Maximum shift of a host atom and defect formation energy of point defects in crystals that contain oxygen

We consider 9 point defects in crystals that contain oxygen. Their maximum shift of a host atom and defect formation energy were calculated with MACE at the MACE-MPA-0 level and are listed below.

```
crystal	crystal structure	defect	max. shift of a host atom (Å)	defect formation energy (eV)
ZrHfO4	P-4m2	Zr interstitial, −1% biaxial strain in the (001) plane, cell of 25 atoms	0.28	5.51
SrTi2PbO6	Pmm2	O vacancy (site 1 of 4), cell of 29 atoms	0.18	5.20
YTaO4	P2/c	Ta-on-Y antisite, cell of 24 atoms	0.37	4.71
Na2LiRh3O6	C2/m	Rh-on-Na antisite, cell of 36 atoms	0.11	4.62
Ga4GeO8	C2/m	O vacancy (next to 1 Ga and 2 Ge), cell of 25 atoms	0.34	4.48
MgZn5O6	P3m1	Zn interstitial, cell of 37 atoms	0.65	3.26
HfSiO4	Cmmm	H interstitial, cell of 25 atoms	0.33	0.09
LiLa4AuO8	Cmmm	H interstitial, cell of 29 atoms	0.33	-0.05
Mg2SiGeO6	R3	Si-on-Ge antisite, cell of 40 atoms	0.11	-2.77
```

For this set, the maximum shift of a host atom and the defect formation energy appear to be unrelated. Here the defects are neutral, and the energies are for atoms exchanged with the pure elements.